For 15 crystals of the WC type, the lattice parameter a, elastic constant C12 and elastic constant C11 were calculated at the PET-OMat-S level using UPET. The results are collected in the following table.

```
crystal,a (Å),C12 (GPa),C11 (GPa)
CoAg,2.71,119.2,205.7
WP,3.24,122.0,362.1
HfV,3.02,113.2,114.3
ErSc,3.45,28.1,77.8
MoP,3.23,95.3,325.4
CoCu,2.49,158.8,290.4
TaP,3.32,123.2,291.2
ZrHf,3.22,63.0,161.9
NiAg,2.72,105.3,212.6
TaC,3.05,168.2,469.3
TaAs,3.42,101.4,235.8
CuIr,2.67,192.6,400.5
FePd,2.72,132.1,238.0
CoPt,2.71,144.3,351.9
TiCu,2.71,151.8,102.4
```

The largest lattice parameter a in the table belongs to ErSc, with 3.45 Å. The smallest belongs to CoCu, with 2.49 Å. As a rule, though not without exception, a crystal with a larger lattice parameter a has a lower elastic constant C12.

An exception: TaC has a larger lattice parameter a than CoAg (3.05 Å and 2.71 Å), but the elastic constant C12 of TaC, 168.2 GPa, is higher than that of CoAg, 119.2 GPa. ErSc and TaAs have nearly the same lattice parameter a, 3.45 Å and 3.42 Å, but clearly different elastic constants C12: 28.1 GPa and 101.4 GPa. Of the crystals in the table, 3 contain copper. Their mean lattice parameter a is 2.62 Å, against 3.07 Å for the others.